Maximum atomic spin moment and defect formation energy across hydrogen interstitials

Below you'll find maximum atomic spin moment and defect formation energy for 8 hydrogen interstitials. These are calculated values. I used the unnamed code with PBEsol.

```
crystal     crystal structure                            defect  max. spin moment of an atom (μB)  defect formation energy (eV)
CaI2                     Pnnm  H interstitial, cell of 25 atoms                               0.4                          2.00
Mn2O3                    Ia-3  H interstitial, cell of 41 atoms                               3.4                          1.44
CaF2                 fluorite  H interstitial, cell of 25 atoms                               0.7                          2.50
LiHS                     Ama2  H interstitial, cell of 49 atoms                               0.3                          1.90
NbAlCo2               Heusler  H interstitial, cell of 33 atoms                               1.0                          0.36
Ba2FeBiO6               Fm-3m  H interstitial, cell of 31 atoms                               2.2                         −0.47
Ca2Ti2MnO8               C2/m  H interstitial, cell of 27 atoms                               2.3                          0.42
C                    P6_3/mmc  H interstitial, cell of 73 atoms                               0.1                          5.17
```

Of all these crystals, the H interstitial in C has the highest defect formation energy and the H interstitial in Ba2FeBiO6 the lowest. The values are 5.17 eV and −0.47 eV. Maximum atomic spin moment and defect formation energy tend to go opposite ways. Where the maximum atomic spin moment is larger, the defect formation energy is usually lower.

It doesn't hold for every pair. The H interstitial in Mn2O3 has a maximum atomic spin moment of 3.4 μB and the H interstitial in NbAlCo2 one of 1.0 μB. Still, the defect formation energy of the H interstitial in Mn2O3 (1.44 eV) is higher than that of the H interstitial in NbAlCo2 (0.36 eV). The mean defect formation energy is 0.46 eV for the 3 crystals that contain oxygen. For all others it is 2.39 eV. For the defects: they are neutral, and atoms go to or come from the pure elements.